### Computed values of Poisson's ratio, Debye temperature and density across crystals of space group Pmmm

The following table contains 14 crystals of space group Pmmm. For each, the Poisson's ratio, Debye temperature and density were computed with PET-OMAD-S in UPET.

```json
[
  {"crystal": "ZrTi7Si8", "Poisson's ratio": 0.337, "elastic Debye temperature (K)": 437.73, "density (g/cm³)": 4.648},
  {"crystal": "YSc2AlN4", "Poisson's ratio": 0.219, "elastic Debye temperature (K)": 778.46, "density (g/cm³)": 4.813},
  {"crystal": "ZrVSi2", "Poisson's ratio": 0.317, "elastic Debye temperature (K)": 442.09, "density (g/cm³)": 5.475},
  {"crystal": "Ti3TaSi4", "Poisson's ratio": 0.343, "elastic Debye temperature (K)": 386.33, "density (g/cm³)": 6.229},
  {"crystal": "V2SiGe", "Poisson's ratio": 0.311, "elastic Debye temperature (K)": 480.23, "density (g/cm³)": 6.332},
  {"crystal": "ZrMoSi2", "Poisson's ratio": 0.311, "elastic Debye temperature (K)": 436.78, "density (g/cm³)": 6.447},
  {"crystal": "Ti2TaNbSi4", "Poisson's ratio": 0.327, "elastic Debye temperature (K)": 400.45, "density (g/cm³)": 6.681},
  {"crystal": "TiTaAl2", "Poisson's ratio": 0.273, "elastic Debye temperature (K)": 401.76, "density (g/cm³)": 7.328},
  {"crystal": "W2SiGeO8", "Poisson's ratio": 0.281, "elastic Debye temperature (K)": 611.07, "density (g/cm³)": 8.218},
  {"crystal": "Ta3Al5", "Poisson's ratio": 0.250, "elastic Debye temperature (K)": 409.58, "density (g/cm³)": 8.817},
  {"crystal": "NbPtSi2", "Poisson's ratio": 0.362, "elastic Debye temperature (K)": 340.03, "density (g/cm³)": 10.004},
  {"crystal": "HfWO4", "Poisson's ratio": 0.370, "elastic Debye temperature (K)": 388.93, "density (g/cm³)": 10.009},
  {"crystal": "Hf3TiC4", "Poisson's ratio": 0.218, "elastic Debye temperature (K)": 552.30, "density (g/cm³)": 11.187},
  {"crystal": "HfPdWSi", "Poisson's ratio": 0.318, "elastic Debye temperature (K)": 329.69, "density (g/cm³)": 13.225}
]
```

As a rule, the crystals whose Poisson's ratio is higher are those whose Debye temperature is lower. The tendency is not without exceptions. The tendency does not hold for ZrVSi2 and TiTaAl2: with 0.317 the Poisson's ratio of ZrVSi2 is higher than the 0.273 of TiTaAl2, while the Debye temperature of ZrVSi2, 442.09 K, is higher than that of TiTaAl2, 401.76 K. For the 3 crystals that contain aluminium, the Poisson's ratio averages 0.247. The corresponding figure for the other crystals is 0.318.